This table lists the lattice parameter a, elastic constant C44, elastic constant C13 and maximum zone-centre phonon frequency without LO shift of 7 crystals of space group P4/mbm. The values were calculated with PBEsol in the unnamed code.

| crystal | a (Å) | C44 (GPa) | C13 (GPa) | max. phonon at Γ, no LO shift (cm⁻¹) |
|---|---|---|---|---|
| Th3Pb2 | 8.469 | 49.7 | 58.8 | 142 |
| La2Ni2Sn | 7.457 | 42.5 | 68.4 | 147 |
| Zr2TiSi2 | 6.816 | 128.0 | 101.9 | 429 |
| Zr2NbSi2 | 6.841 | 129.3 | 102.4 | 441 |
| Ti2TaSi2 | 6.662 | 132.9 | 107.7 | 478 |
| Ti2IrSi2 | 6.093 | 127.0 | 108.9 | 485 |
| Ti2RuSi2 | 6.148 | 124.6 | 125.4 | 475 |

The columns for lattice parameter a and maximum zone-centre phonon frequency without LO shift show a trend. The maximum zone-centre phonon frequency without LO shift mostly decreases as the lattice parameter a increases. Comparing Zr2NbSi2 and Zr2TiSi2 shows an exception. The lattice parameter a is larger for Zr2NbSi2 (6.841 Å) than for Zr2TiSi2 (6.816 Å). The maximum zone-centre phonon frequency without LO shift, however, is higher for Zr2NbSi2 (441 cm⁻¹) than for Zr2TiSi2 (429 cm⁻¹). The 4 crystals that contain titanium have a mean maximum zone-centre phonon frequency without LO shift of 467 cm⁻¹. The other crystals have a mean maximum zone-centre phonon frequency without LO shift of 243 cm⁻¹.